# Defect formation energy and maximum shift of a host atom for nitrogen interstitials

The table holds calculated defect formation energy and maximum shift of a host atom. It covers 8 nitrogen interstitials. The method is PET-OMat-S+D3(BJ), and the program is UPET.

```
crystal     crystal structure                            defect  defect formation energy (eV)  max. shift of a host atom (Å)
ScAl2In3N6                 Cm  N interstitial, cell of 37 atoms                           2.6                            0.5
Si3Ge3N8                 Imm2  N interstitial, cell of 29 atoms                           4.4                            0.5
Y3ScIn2N6                Pmmm  N interstitial, cell of 25 atoms                           1.4                            0.6
YScIn2N4                 Pmmm  N interstitial, cell of 33 atoms                           2.2                            0.7
AlN                  wurtzite  N interstitial, cell of 37 atoms                           4.6                            0.7
AlGaPN                 Pmn2_1  N interstitial, cell of 33 atoms                           0.6                            0.7
Al3InN4                 P-43m  N interstitial, cell of 33 atoms                           3.7                            0.7
Al2GaInN4               P-42m  N interstitial, cell of 65 atoms                           3.6                            0.7
```

The defect formation energy does not follow the maximum shift of a host atom in any clear way here. The defect formation energy ranges from 0.6 eV for the N interstitial in AlGaPN to 4.6 eV for the N interstitial in AlN.

The defects carry no charge. Atoms added or removed are taken from or given to the pure elements.